**Computed volume per atom, band gap, density and formation energy, crystals that contain gallium**

This table holds volume per atom, band gap, density and formation energy of 9 crystals that contain gallium, each computed with PBE using VASP.

```
crystal            volume per atom (Å³)  band gap (eV)  density (g/cm³)  formation energy (eV/atom)
SrGa2Sn2 (Imm2)                  27.449           0.00            5.620                      -0.281
Al6GaSbAs6 (Imm2)                24.480           0.96            3.890                      -0.405
Ga3Ag3Sn2 (Pmm2)                 20.945           0.00            7.633                       0.044
Sc6GaInN8 (Fmm2)                 13.502           1.27            4.353                      -1.328
Ga2In3BN6 (P3m1)                 12.970           0.15            6.175                       0.038
Al2Ga2Ni7 (P-6m2)                12.479           0.00            7.309                      -0.371
MgGaInO4 (Imma)                  12.031           2.09            5.380                      -1.980
AlGa5N6 (P31m)                   11.570           2.09            5.497                      -0.622
Al2GaInO6 (R32)                  10.205           2.72            5.443                      -2.269
```

In most cases a larger volume per atom comes with a smaller band gap. The comparison between Al6GaSbAs6 and Al2Ga2Ni7 breaks the pattern. The volume per atom is 24.480 Å³ for Al6GaSbAs6 and 12.479 Å³ for Al2Ga2Ni7, but the band gap of Al6GaSbAs6, 0.96 eV, is larger than the 0.00 eV found for Al2Ga2Ni7.